This table lists the elastic constant C12 and band gap of 9 crystals with the wurtzite structure. The values were calculated with PBE+D3 in GPAW.

```
crystal,C12 (GPa),band gap (eV)
GaSb,32,0.000
InSb,31,0.000
GaAs,44,0.289
CdSe,44,0.638
CdTe,34,0.768
AlSb,36,0.999
ZnTe,37,1.309
AlAs,49,1.741
ZnS,61,2.226
```

- When the elastic constant C12 is higher, the band gap is usually larger too.
- One exception can be seen when GaAs is compared with AlSb. GaAs has the higher elastic constant C12, 44 GPa against 36 GPa. But its band gap is smaller, 0.289 eV against 0.999 eV.
- Of the crystals in the table, 3 contain antimony. Their mean elastic constant C12 is 33 GPa. The mean elastic constant C12 of all others is 45 GPa.